### Computed Young's modulus, minimum optical phonon frequency and volume per atom for crystals of space group P-3m1

Below: Young's modulus, minimum optical phonon frequency and volume per atom for 10 crystals of space group P-3m1, as calculated with MACE-MPA-0 in MACE.

| crystal | Young's modulus (GPa) | min. optical phonon at Γ (cm⁻¹) | volume per atom (Å³) |
|---|---|---|---|
| HfCu2GeO4 | 88 | −44 | 13.2 |
| Sn6SeS5 | 55 | −31 | 25.6 |
| MgCu2SiS4 | 32 | 11 | 19.7 |
| TiAl3Ir2 | 158 | 44 | 15.0 |
| ScGaCu2O4 | 122 | 51 | 12.4 |
| NaLiNi4O6 | 159 | 59 | 9.6 |
| MnCdTe2 | 33 | 59 | 27.1 |
| ZrPb2O6 | 119 | 76 | 12.6 |
| MgZn2P2 | 79 | 94 | 17.9 |
| SrNbAl2O6 | 142 | 96 | 12.1 |

Of the crystals in the table, MnCdTe2 had the largest volume per atom (27.1 Å³) and NaLiNi4O6 the smallest volume per atom (9.6 Å³). The table showed a tendency for the Young's modulus to be lower in crystals whose volume per atom was larger. Against this tendency, the Young's modulus of TiAl3Ir2 (158 GPa) was higher than that of ScGaCu2O4 (122 GPa), even though TiAl3Ir2 had the larger volume per atom (15.0 Å³ against 12.4 Å³). Averaged over the 5 crystals that contain oxygen, the volume per atom was 12.0 Å³, against 21.1 Å³ for the rest.

A negative frequency in the phonon table stood for an imaginary frequency, which meant that the structure was not stable in this form.